### Calculated net spin moments per atom for crystals of three elements

We ran r2SCAN calculations in VASP 6.6.1 on 8 crystals of three elements, and the table shows the resulting net spin moments per atom. The geometries were taken from an earlier relaxation with PBE. While the other values are calculated, the mean atomic mass is read off from the composition given by the formula.

```
crystal   structure  net moment per atom (μB)  mean atomic mass (u)
Nb2CoCu      P4/mmm                       0.0                    77
BaVBi2       I4/mmm                       0.0                   152
VPd4Si         Pmmn                       0.3                    84
TiMn2B6        R-3m                       0.6                    25
Cr2CdSe4     spinel                       0.9                    76
Rb2MnS2        Ibam                       1.0                    58
EuMg2Sb2      P-3m1                       1.4                    89
Fe8ReW3        P3m1                       1.6                    99
```

Nb2CoCu and Cr2CdSe4 have nearly the same mean atomic mass, 77 u and 76 u, yet their net spin moment per atom differs clearly, at 0.0 μB and 0.9 μB. The net spin moment per atom does not follow the mean atomic mass in any recognisable pattern across this set.